Comparing volume per atom, maximum zone-centre phonon frequency without LO shift and minimum optical phonon frequency across crystals of three elements

All of the numbers in the following table come from calculations with PBEsol, run in the unnamed code. They give the volume per atom, maximum zone-centre phonon frequency without LO shift and minimum optical phonon frequency of 13 crystals of three elements.

| crystal | structure | volume per atom (Å³) | max. phonon at Γ, no LO shift (cm⁻¹) | min. optical phonon at Γ (cm⁻¹) |
|---|---|---|---|---|
| Ta2MoN3 | P-62m | 11.02 | 700 | 175.41 |
| ZrTaN2 | P-6m2 | 11.02 | 663 | 144.13 |
| RuOsB4 | Pmm2 | 8.95 | 846 | 110.53 |
| CdPtF6 | R-3 | 14.00 | 600 | 110.40 |
| IrRuSi4 | P4/mmm | 15.04 | 325 | 85.87 |
| LiYS2 | I-42d | 24.77 | 329 | 76.77 |
| In6PN5 | P31m | 16.83 | 556 | 74.39 |
| Ga2InP3 | C222 | 21.77 | 368 | 72.46 |
| Y3Zn2Au | P4/mmm | 21.94 | 163 | 65.49 |
| BaHgS2 | R-3m | 37.78 | 371 | 59.39 |
| GaIn2Bi3 | Imm2 | 35.77 | 170 | 25.17 |
| CaNiCl3 | cubic perovskite | 19.54 | 310 | -116.98 |
| Ga2BC2 | I4/mmm | 10.80 | 1528 | -122.69 |

There is a clear inverse trend between the maximum zone-centre phonon frequency without LO shift and the volume per atom. On the whole, the crystals with a higher maximum zone-centre phonon frequency without LO shift show a smaller volume per atom. We should not expect the rule to hold for every pair. For BaHgS2 and CaNiCl3, the maximum zone-centre phonon frequency without LO shift values are 371 cm⁻¹ and 310 cm⁻¹, so BaHgS2 has the higher one, but the volume per atom values are 37.78 Å³ and 19.54 Å³, and the volume per atom of BaHgS2 is larger. Likewise, Ga2InP3 and IrRuSi4 do not follow the pattern. With 368 cm⁻¹, Ga2InP3 has the higher maximum zone-centre phonon frequency without LO shift, compared with 325 cm⁻¹ for IrRuSi4, and yet the volume per atom of Ga2InP3, which is 21.77 Å³, is larger than that of IrRuSi4, which is 15.04 Å³. Two crystals can be alike in one property and quite different in another. Ga2InP3 and BaHgS2 have nearly the same maximum zone-centre phonon frequency without LO shift, 368 cm⁻¹ and 371 cm⁻¹, but their volume per atom differs clearly, at 21.77 Å³ and 37.78 Å³. Reading down the column, we find that the volume per atom is largest for BaHgS2, at 37.78 Å³, and smallest for RuOsB4, at 8.95 Å³.

In this table a negative phonon frequency should be read as an imaginary one. When a structure has an imaginary frequency, it is not stable in this form.